### Table: density of states near the Fermi level and maximum atomic spin moment for films that contain boron

The table lists density of states near the Fermi level and maximum atomic spin moment for 7 films that contain boron, calculated with r2SCAN in VASP 6.6.1. The crystal structures come from an earlier relaxation with PBE.

| crystal | crystal structure | film | DOS within 0.2 eV of the Fermi level (states/eV per atom) | max. spin moment of an atom (μB) |
|---|---|---|---|---|
| FeB(001) | Cmcm | 10.3 Å | 0.546 | 2.18 |
| MnB(001) | – | 8 Å, Mn at the surface | 0.473 | 3.31 |
| Fe4B3(001) | C2/c | 7.5 Å | 0.465 | 2.79 |
| CeB6(111) | Pm-3m | 9.5 Å | 0.239 | 0.93 |
| Mn3FeB4(001) | – | 8 Å, Fe at the surface | 0.392 | 2.54 |
| Mn3CrB4(001) | – | 8 Å, Cr at the surface | 0.486 | 2.46 |
| Mn3CoB4(001) | – | 8 Å, Co at the surface | 0.482 | 2.65 |

The maximum atomic spin moment is largest for MnB(001), at 3.31 μB, and smallest for CeB6(111), at 0.93 μB. No clear trend links density of states near the Fermi level to maximum atomic spin moment in this table. Splitting the table gives a mean maximum atomic spin moment of 2.74 μB for the 4 crystals that contain manganese and 1.97 μB for the rest.